**Results for crystals of three elements: volume per atom and density**

For 15 crystals of three elements, the volume per atom and density come from calculations with vdW-DF-cx in SIESTA 5.4.2. The table collects them. The calculations do not give the mean atomic mass. It is derived from the formula of each crystal.

```
crystal  structure  mean atomic mass (u)  volume per atom (Å³)  density (g/cm³)
ZnGeN2      Pna2_1                  41.5                 11.58            5.953
ZrTiC2       P-3m1                  40.8                 11.46            5.908
Sn2TeSe     P4/mmm                 111.0                 30.14            6.116
SbTe3H         R-3                 101.1                 26.12            6.429
Hf5NbN6       P2/m                  89.1                 11.41           12.965
HfTiSi2       Cmmm                  70.6                 15.96            7.349
RbGeI3         R3m                 107.8                 40.99            4.365
In2SbN         R3m                  91.4                 24.41            6.214
InSbTe3       C2/m                 123.9                 31.42            6.547
GaInSb2       P3m1                 107.0                 32.59            5.452
NaGaTe2     I4/mcm                  87.0                 28.27            5.109
CrBC          R-3m                  24.9                  7.65            5.412
LiPtF6         R-3                  39.5                 12.26            5.348
InAgO2        R-3m                  63.7                 15.06            7.019
MgSnO2      P2_1/m                  43.8                 16.34            4.447
```

Crystals with a higher mean atomic mass mostly have a larger volume per atom as well. Hf5NbN6 and MgSnO2 break the tendency. With 89.1 u, Hf5NbN6 has a higher mean atomic mass than MgSnO2, which has 43.8 u. Yet the volume per atom of Hf5NbN6, 11.41 Å³, is smaller than that of MgSnO2, 16.34 Å³. Of all crystals in the table, RbGeI3 has the largest volume per atom and CrBC the smallest. The mean volume per atom is 28.99 Å³ for the 4 crystals that contain tellurium, and 18.16 Å³ for the others.